Worked example: densities of states near the Fermi level of crystals that contain germanium

The values in the table are not measured but calculated: densities of states near the Fermi level for 15 crystals that contain germanium, obtained with r2SCAN in VASP 6.6.1. Before these calculations, the structures were relaxed with a different method, PBEsol. The mean atomic mass in the table is simply derived from the formula of each crystal.

```
crystal     structure  mean atomic mass (u)  DOS within 0.2 eV of the Fermi level (states/eV per atom)
Ni3RuSi3Ge         Pm                 54.25                                                       0.21
AgGeF6            P-1                 36.81                                                       0.62
GeSn              R3m                 95.67                                                       0.13
VSiGe            Fdd2                 50.55                                                       0.54
PdPtGe2          P2_1                111.69                                                       0.28
Cu2GeSe2S        Imm2                 64.95                                                       0.16
MgSi2GeP4         I-4                 34.63                                                       0.21
CoGe             Pnma                 65.78                                                       0.69
Si2Ge2SnC        P3m1                 55.36                                                       0.26
Ge4TeSe2S        Pmm2                 76.02                                                       0.01
Hf3TiGe4         Cmmm                109.23                                                       0.23
Pt2SiGe          P2_1                122.72                                                       0.29
HfSi3Ge2C2       Pmm2                 54.00                                                       0.32
HfRhGe          P-62m                118.01                                                       0.58
CoPdSiGe           Pm                 66.52                                                       0.29
```

In this table, the mean atomic mass and the density of states near the Fermi level show no clear relation. In this set, no crystal has a density of states near the Fermi level above that of CoGe (0.69 states/eV per atom), and none has one below that of Ge4TeSe2S (0.01 states/eV per atom). Compare CoGe with CoPdSiGe. Their mean atomic masses are almost equal, 65.78 u and 66.52 u, while their densities of states near the Fermi level differ clearly: 0.69 states/eV per atom against 0.29 states/eV per atom.